### Table of linear thermal expansion coefficient at 300 K, volume per atom, Debye temperature and elastic constant C33 for crystals of space group P4/nmm

Using VASP with PBEsol, we computed the linear thermal expansion coefficient at 300 K, volume per atom, Debye temperature and elastic constant C33 of 6 crystals of space group P4/nmm. The results are listed in the table.

```
crystal  linear thermal expansion at 300 K (×10⁻⁶/K)  volume per atom (Å³)  elastic Debye temperature (K)  C33 (GPa)
BaClF                                          21.63                  22.5                          247.2      68.14
YAgSb2                                         14.49                  23.5                          256.6      88.38
SrBrF                                          23.12                  21.3                          263.9      51.44
TaMo                                            5.44                  16.4                          354.2     375.27
NaAlSi                                         19.33                  20.5                          379.2      67.01
ZrSiS                                           7.77                  16.6                          562.3     234.14
```

Crystals with a higher Debye temperature tended to have a smaller volume per atom. The trend was broken by YAgSb2 and BaClF: although the Debye temperature of YAgSb2 (256.6 K) was higher than that of BaClF (247.2 K), its volume per atom (23.5 Å³) was larger than that of BaClF (22.5 Å³). The volume per atom ranged from 16.4 Å³ for TaMo to 23.5 Å³ for YAgSb2.